A table of Poisson's ratio, minimum direct gap and elastic constant C33 for crystals of two elements

For 8 crystals of two elements, the Poisson's ratio, minimum direct gap and elastic constant C33 were computed with PBEsol. The program used was the unnamed code. The table summarises the results.

| crystal | Poisson's ratio | minimum direct gap (eV) | C33 (GPa) |
|---|---|---|---|
| CO2 (I-42d) | 0.1660 | 8.07 | 308.96 |
| HfO2 (I4/m) | 0.3159 | 4.42 | 217.89 |
| AlAs (wurtzite) | 0.2755 | 1.72 | 147.07 |
| La2Se3 (P-3m1) | 0.3566 | 1.68 | 45.71 |
| Ga4C3 (R-3m) | 0.2186 | 1.20 | 260.51 |
| Si3P4 (P31c) | 0.2761 | 0.74 | 131.95 |
| In2S3 (R-3c) | 0.3576 | 0.68 | 111.98 |
| InI (NiAs type) | 0.3598 | 0.49 | 29.82 |

The elastic constant C33 ranges from 29.82 GPa for InI to 308.96 GPa for CO2. Broadly speaking, the elastic constant C33 decreases as the Poisson's ratio increases in this set, so that a higher Poisson's ratio generally means a lower elastic constant C33. The tendency does not hold for every pair. Compare HfO2 and AlAs: HfO2 has the higher Poisson's ratio (0.3159 against 0.2755), while its elastic constant C33 is higher (217.89 GPa against 147.07 GPa).